Below are minimum direct gaps of 16 crystals that contain aluminium. None of the values is measured. They were computed in Elk with LDA. The geometries are r2SCAN-relaxed. The mean atomic mass column needs no calculation. The formula alone fixes it.

| crystal | mean atomic mass (u) | minimum direct gap (eV) |
|---|---|---|
| AlN (wurtzite) | 20 | 4.257 |
| Al2GaSb3 (I-4m2) | 81 | 0.562 |
| AlInAsP (Pmm2) | 62 | 0.873 |
| Al2InSb3 (I-4m2) | 89 | 0.547 |
| Al3SbAs2 (P3m1) | 59 | 0.545 |
| Al2AsP (P-4m2) | 40 | 1.366 |
| Al2InP3 (I-4m2) | 44 | 1.659 |
| AlSb (wurtzite) | 74 | 0.908 |
| Al2Ga2As3P (P-4m2) | 56 | 1.056 |
| Al2GaP3 (I-4m2) | 36 | 1.695 |
| AlCuO2 (P6_3/mmc) | 31 | 2.535 |
| AlAs (zinc blende) | 51 | 1.780 |
| AlInSbP (Pmm2) | 74 | 0.160 |
| AlGa2As2P (P3m1) | 58 | 0.856 |
| ScAl3N4 (Pm-3m) | 23 | 1.934 |
| Al3InAs4 (P-43m) | 62 | 1.156 |

The largest minimum direct gap belongs to AlN, at 4.257 eV. The smallest belongs to AlInSbP, at 0.160 eV. The trend is negative. A larger minimum direct gap usually comes with a lower mean atomic mass.

AlSb goes against this trend. Its minimum direct gap is larger than that of Al3SbAs2, 0.908 eV against 0.545 eV. Yet its mean atomic mass is higher, 74 u against 59 u. Another departure involves Al3InAs4 and AlGa2As2P. With 1.156 eV, Al3InAs4 exceeds the 0.856 eV of AlGa2As2P in minimum direct gap. The mean atomic mass of Al3InAs4 still does not follow. At 62 u, it is higher than the 58 u of AlGa2As2P. Of the crystals listed, 5 contain antimony. On average, their minimum direct gap is 0.544 eV. For the others it is 1.742 eV.